Below are LDA values of density of states near the Fermi level and maximum atomic spin moment for 18 point defects in crystals that contain cobalt, all calculated with CP2K. All calculations used structures relaxed beforehand with PBEsol.

| crystal | crystal structure | defect | DOS within 0.4 eV of the Fermi level (states/eV per atom) | max. spin moment of an atom (μB) |
|---|---|---|---|---|
| CaCo2As2 | I4/mmm | 10% Cu | 0.66 | 0.67 |
| Fe9Co7 | Pm-3m | 11.1% Mn | 0.71 | 2.81 |
| Co | hcp | 6.25% Zn | 0.94 | 1.60 |
| Ti2Al3Co | Pmm2 | 16.7% Ga | 0.80 | 0.94 |
| CoNiSi2 | Pmm2 | Ni vacancy, cell of 31 atoms | 0.43 | 0.00 |
| FeCoB2 | Amm2 | 25% Ni, +2% biaxial strain in the (100) plane | 0.60 | 1.11 |
| InCo3BiS2 | R-3m | Sn-doped, cell of 28 atoms | 0.58 | 0.19 |
| Co2Ge | Pnma | 25% As | 0.98 | 0.71 |
| VCo4Ni3Si4 | Pm | 25% Cu | 0.77 | 0.15 |
| Mn2CoNiSb2 | R3m | Pb-doped, cell of 24 atoms | 0.49 | 3.72 |
| LaCoCuSi2 | I-4m2 | Zn-doped, cell of 25 atoms | 0.62 | 0.00 |
| Al2CoNi3 | P4mm | Ga-doped, cell of 24 atoms | 1.18 | 0.00 |
| Zr6Al16Co7 | Fm-3m | Zr-on-Co antisite (site 1 of 2), cell of 29 atoms | 0.80 | 0.00 |
| Mn2Co2N | Cmmm | O-doped, cell of 25 atoms | 0.79 | 2.79 |
| Al9Co7 | Pm-3m | Al-on-Co antisite (site 2 of 3), cell of 32 atoms | 0.51 | 0.41 |
| ZrCoH3 | Cmcm | 12.5% Ni | 0.44 | 0.00 |
| CoNi | P4/mmm | 25% Fe | 1.04 | 2.68 |
| Al3CoCu2 | P4/mmm | Al vacancy (next to 6 Al and 8 Cu), cell of 23 atoms | 0.34 | 0.52 |

Of all entries, Ga-doped Al2CoNi3 has the highest density of states near the Fermi level, at 1.18 states/eV per atom, and the Al vacancy in Al3CoCu2 the lowest density of states near the Fermi level, at 0.34 states/eV per atom. The table shows no clear relation between maximum atomic spin moment and density of states near the Fermi level.